Longitudinal speed of sound and bulk modulus in a set of crystals of space group Pm

Below are the longitudinal speed of sound and bulk modulus of 15 crystals of space group Pm. They were calculated with PET-MAD-S 1.6. The program was UPET.

| crystal | longitudinal speed of sound (km/s) | bulk modulus (GPa) |
|---|---|---|
| Hf2Te3Se | 2.29 | 19 |
| Sc2Sb2Te5Se | 3.08 | 28 |
| Ba4ClF7 | 3.12 | 34 |
| Cd6TeSe3S2 | 3.60 | 49 |
| Cd4TeSeS2 | 3.63 | 50 |
| AlIn5As4P2 | 4.43 | 61 |
| Al2In2As3P | 4.91 | 63 |
| InCuAgSn | 3.12 | 65 |
| InBSbAs | 4.37 | 70 |
| TiVSiGe | 5.85 | 132 |
| Ga3BiN4 | 5.03 | 145 |
| ZrIr3Si3Ge | 4.84 | 158 |
| Zr3Si3N8 | 7.36 | 177 |
| TaNbC2 | 6.06 | 236 |
| Ti4NbRuC3N3 | 8.26 | 243 |

The table shows a tendency. The longitudinal speed of sound mostly grows with the bulk modulus. Compare InCuAgSn with Cd4TeSeS2. The bulk modulus is higher for InCuAgSn (65 GPa against 50 GPa). The longitudinal speed of sound is lower for InCuAgSn (3.12 km/s against 3.63 km/s). This runs against the tendency.

Of the crystals in the table, 3 contain nitrogen. For these, the bulk modulus averages 188 GPa. For the rest, it averages 80 GPa. Ti4NbRuC3N3 has the highest bulk modulus in the table, at 243 GPa. Hf2Te3Se has the lowest, at 19 GPa.